Data on crystals that contain silicon: maximum zone-centre phonon frequency without LO shift, minimum optical phonon frequency and mean nearest-neighbour distance

The maximum zone-centre phonon frequency without LO shift, minimum optical phonon frequency and mean nearest-neighbour distance of the 6 crystals that contain silicon in the following table are calculated values, obtained with PW91 as implemented in SIESTA 5.4.2.

```
crystal                max. phonon at Γ, no LO shift (cm⁻¹)  min. optical phonon at Γ (cm⁻¹)  mean nearest-neighbour distance (Å)
CdSiSbN (P3m1)                                          827                            66.25                                2.100
Si2Ge (P3m1)                                            476                            72.54                                2.410
MgSiN2 (R3m)                                           1029                           187.97                                1.803
MoSi2 (P6_222)                                          413                           194.10                                2.578
HfNiSi (half-Heusler)                                   307                           233.31                                2.509
Mg2Si (antifluorite)                                    279                           250.53                                2.771
```

Of all the crystals in the table, Mg2Si shows the largest mean nearest-neighbour distance (2.771 Å) and MgSiN2 the smallest (1.803 Å). The maximum zone-centre phonon frequency without LO shift and the mean nearest-neighbour distance tend to move in opposite directions: where the maximum zone-centre phonon frequency without LO shift is higher, the mean nearest-neighbour distance is mostly smaller. The tendency does not hold for every pair. MoSi2 has the higher maximum zone-centre phonon frequency without LO shift (413 cm⁻¹ against 307 cm⁻¹ for HfNiSi), yet its mean nearest-neighbour distance of 2.578 Å is larger than that of HfNiSi, at 2.509 Å.